Point defects in crystals that contain silicon: defect formation energy and maximum shift of a host atom

We report here the defect formation energy and maximum shift of a host atom of 8 point defects in crystals that contain silicon, as calculated at the SevenNet-0 level in SevenNet.

| crystal | crystal structure | defect | defect formation energy (eV) | max. shift of a host atom (Å) |
|---|---|---|---|---|
| Li2SiO3 | Cmc2_1 | Li vacancy, cell of 47 atoms | 4.68 | 0.3 |
| SiGeSnO6 | P1 | O vacancy (site 5 of 6), cell of 26 atoms | 4.40 | 0.5 |
| ZrTi3Si4 | Pm | Zr vacancy, cell of 31 atoms | 3.12 | 0.2 |
| SiGe3Sn2 | P3m1 | Ge interstitial, cell of 25 atoms | 1.41 | 1.9 |
| CaMnSi | P4/nmm | Mn vacancy, cell of 23 atoms | 0.94 | 0.1 |
| SiGe5Sn2 | P3m1 | Ge vacancy (site 1 of 5), −2.4% biaxial strain in the (0001) plane, cell of 31 atoms | 0.26 | 2.1 |
| Si2GeN4 | Imma | Si-on-Ge antisite, cell of 28 atoms | −2.58 | 0.1 |
| Si5Sn | P2/m | O interstitial, cell of 25 atoms | −2.71 | 0.6 |

Of the crystals in the table, 4 contain tin. Their mean maximum shift of a host atom is 1.3 Å, whereas the remaining crystals average 0.2 Å. Within this set, the maximum shift of a host atom does not vary with the defect formation energy in any systematic way.